**Band gaps of crystals that contain oxygen**

We calculated the band gaps of 9 crystals that contain oxygen with PW91, using FLEUR. The results are shown in the table below. Before these calculations, the crystal structures had been relaxed with r2SCAN. The column with the mean atomic mass is different from the others, because it depends only on the formula and not on any calculation.

```
crystal                    band gap (eV)  mean atomic mass (u)
BeO (P4_2/mnm)                     7.277                    13
HfO2 (fluorite)                    3.825                    70
CaCdSn2O6 (R3)                     1.948                    49
CeO2 (fluorite)                    1.947                    57
PbTiO3 (cubic perovskite)          1.634                    61
HfPbSO2 (P4/mmm)                   1.452                    90
CdSnO3 (R-3)                       1.167                    56
TiO2 (fluorite)                    1.133                    27
Cu2O (Pn-3m)                       0.560                    48
```

The mean atomic mass and the band gap show no clear connection in these results. Among these crystals, the band gap is largest for BeO, where it reaches 7.277 eV. It is smallest for Cu2O, at 0.560 eV.

As a rule, band gaps from PW91 come out smaller than the measured values.